Listed below are the mean nearest-neighbour distances of 15 crystals that contain gold, as calculated with PBEsol using VASP 6.6.1. The mean atomic mass is given for reference and is derived from the chemical formula alone.

```
crystal       structure  mean nearest-neighbour distance (Å)  mean atomic mass (u)
AuPb4             Fd-3m                               2.7012                 205.2
Au2PdBi          P4/mmm                               2.8883                 177.3
AuBiTe2            P3m1                               2.8016                 165.3
In3Au2Bi            R3m                               2.8350                 157.9
CdAu2Sn           F-43m                               2.9596                 156.3
AgAuSn6Bi2           P2                               2.8737                 143.5
AuBr        zinc blende                               2.6398                 138.4
In2Ag2Au           Aea2                               2.7405                 128.5
KAu           CsCl type                               3.3547                 118.0
Au2Pd10SeS       I4/mmm                               2.5358                 112.1
Cu5AuSn6          P-3m1                               2.5999                 102.2
Al2Au            I4/mcm                               2.6470                  83.6
Y2AuP3            P-6m2                               2.6958                  78.0
CuAuO2             R-3m                               1.8912                  73.1
Al4CuAu            Cccm                               2.5870                  61.4
```

The largest mean nearest-neighbour distance in the table is found for KAu, at 3.3547 Å, and the smallest for CuAuO2, at 1.8912 Å. The mean atomic masses and mean nearest-neighbour distances in the table are broadly correlated: crystals with a higher mean atomic mass mostly show a larger mean nearest-neighbour distance. This trend is not followed by AuPb4 and KAu. For AuPb4, the mean atomic mass is 205.2 u and the mean nearest-neighbour distance is 2.7012 Å, while for KAu they are 118.0 u and 3.3547 Å. Thus the mean atomic mass of AuPb4 is higher, but its mean nearest-neighbour distance is smaller.